This table gives calculated values of the minimum direct gap and electron affinity for 7 films that contain fluorine. The calculations were carried out with PBE+D3(BJ) in CP2K. All structures had first been relaxed using PBEsol, and these calculations start from the relaxed geometries.

| crystal | crystal structure | film | minimum direct gap (eV) | electron affinity (eV) |
|---|---|---|---|---|
| SrCaF4(101) | P4/mmm | 12.9 Å | 6.69 | 1.165 |
| SrCa2F6(100) | I4/mmm | 7.8 Å | 5.80 | 0.895 |
| Ba3Cl5F(10-10) | – | 14 Å, F at the surface | 4.91 | 1.939 |
| NaF(110) | rock salt | 6.6 Å | 4.88 | 1.369 |
| Sr4H7F(001) | – | 14 Å, F at the surface | 3.14 | 0.991 |
| LaTeF(100) | P4/nmm | 10.6 Å | 1.29 | 2.966 |
| LiAgF4(001) | P2_1/c | 12.1 Å | 0.68 | 8.031 |

The electron affinity ranges from 0.895 eV for SrCa2F6(100) to 8.031 eV for LiAgF4(001). A larger minimum direct gap usually goes together with a smaller electron affinity in this table. A case that does not fit is that of Ba3Cl5F(10-10) and Sr4H7F(001). The minimum direct gap is 4.91 eV for Ba3Cl5F(10-10) and 3.14 eV for Sr4H7F(001), and the electron affinity is 1.939 eV and 0.991 eV, so the crystal with the larger minimum direct gap here has the larger electron affinity.